This memo reports electron affinity, mean nearest-neighbour distance and band gap for 8 films with (11-20) faces that contain chlorine. All values come from PBE calculations in the unnamed code.

```
crystal              crystal structure                    film  electron affinity (eV)  mean nearest-neighbour distance (Å)  band gap (eV)
Li2ClF(11-20)                     P3m1                  14.2 Å                    1.91                                 1.96          5.450
NaCuCl2(11-20)                    P3m1                   8.1 Å                    2.54                                 2.36          2.050
CaClF(11-20)                  P6_3/mmc                   9.8 Å                    1.61                                 2.44          4.951
CsKPtBr3Cl3(11-20)                 R3m                  15.0 Å                    4.96                                 2.65          1.676
Sr3Hg2PbCl12(11-20)                  –  8 Å, Hg at the surface                    4.10                                 2.69          2.318
SrPbCl4(11-20)                    R-3m                   5.0 Å                    2.91                                 2.80          4.081
Sr3Ge2PbCl12(11-20)                  –  8 Å, Ge at the surface                    3.13                                 2.86          3.271
Sr3Ca2PbCl12(11-20)                  –  8 Å, Ca at the surface                    2.15                                 2.90          3.975
```

Crystals with a larger band gap mostly have a smaller electron affinity. The trend fails for Sr3Ge2PbCl12(11-20) against NaCuCl2(11-20): Sr3Ge2PbCl12(11-20) leads in band gap (3.271 eV against 2.050 eV), but its electron affinity is larger (3.13 eV against 2.54 eV). The band gap ranges from 1.676 eV for CsKPtBr3Cl3(11-20) up to 5.450 eV for Li2ClF(11-20).